## Minimum direct gaps for a set of crystals that contain indium

Using GPAW with PBE0@PBE, we calculated the minimum direct gaps of 13 crystals that contain indium. Here are the numbers. We took structures that had already been relaxed with PBEsol. We list the mean atomic mass for reference. It is taken from the formula rather than computed.

| crystal | mean atomic mass (u) | minimum direct gap (eV) |
|---|---|---|
| InBO3 (R-3c) | 34.73 | 5.91 |
| Zn2AlIn3O8 (R-3m) | 45.01 | 4.02 |
| Al2GaInS6 (Pm) | 43.09 | 3.31 |
| Al2InAsP2 (I-4m2) | 50.94 | 3.15 |
| InB2N3 (Cmc2_1) | 29.74 | 2.78 |
| Al3InAs2P2 (Pmm2) | 50.94 | 2.68 |
| Al2InAs2P (Cm) | 58.27 | 2.65 |
| In2AgF3 (P-3m1) | 65.75 | 2.63 |
| GaIn2P3 (Imm2) | 65.38 | 2.27 |
| In2TeS (Pmn2_1) | 97.32 | 2.13 |
| Al4GaInAs6 (P3m1) | 61.83 | 2.09 |
| AlInAs2 (R3m) | 72.91 | 1.88 |
| AlIn2Sb3 (I-4m2) | 103.65 | 1.44 |

There is a tendency for a larger minimum direct gap to come with a lower mean atomic mass, with some exceptions. The trend does not hold for Zn2AlIn3O8 and InB2N3. The minimum direct gap is 4.02 eV for Zn2AlIn3O8 and 2.78 eV for InB2N3, while the mean atomic mass is 45.01 u for Zn2AlIn3O8, which is higher than the 29.74 u of InB2N3. For the minimum direct gap, the range runs from 1.44 eV for AlIn2Sb3 up to 5.91 eV for InBO3.